### Minimum optical phonon frequency, maximum zone-centre phonon frequency without LO shift and elastic constant C33 in crystals of space group P3m1

For 13 crystals of space group P3m1, minimum optical phonon frequency, maximum zone-centre phonon frequency without LO shift and elastic constant C33 were calculated with PET-MAD-S 1.6, using UPET 0.3.1. The table gives the results.

```
crystal	min. optical phonon at Γ (cm⁻¹)	max. phonon at Γ, no LO shift (cm⁻¹)	C33 (GPa)
Al4InBN6	76	1150	425.96
Hg6TeSe2S3	15	263	81.85
La2Au2GeSn	31	178	72.53
Zn2CdTe2Se	31	213	87.89
Zn4TeS3	44	331	130.43
GaIn5P6	35	361	140.41
ScAl2GaN4	97	804	309.84
SiGe11	38	384	146.81
Ga3SbAs2	51	260	123.90
ScAlP2	76	392	118.96
CsTiTlBr6	20	248	16.36
ZrSi2C3	35	882	388.73
AlGa2AsN2	78	693	270.57
```

As a rule, where the maximum zone-centre phonon frequency without LO shift is higher, the elastic constant C33 is higher too. The tendency does not always hold. For ScAlP2, the maximum zone-centre phonon frequency without LO shift is higher than for Zn4TeS3 (392 cm⁻¹ against 331 cm⁻¹), and still its elastic constant C33 is lower (118.96 GPa against 130.43 GPa). Of all entries, Al4InBN6 shows the highest elastic constant C33 (425.96 GPa) and CsTiTlBr6 the lowest (16.36 GPa). Mean elastic constant C33: 335.46 GPa for the 3 crystals that contain nitrogen, 130.79 GPa for the others.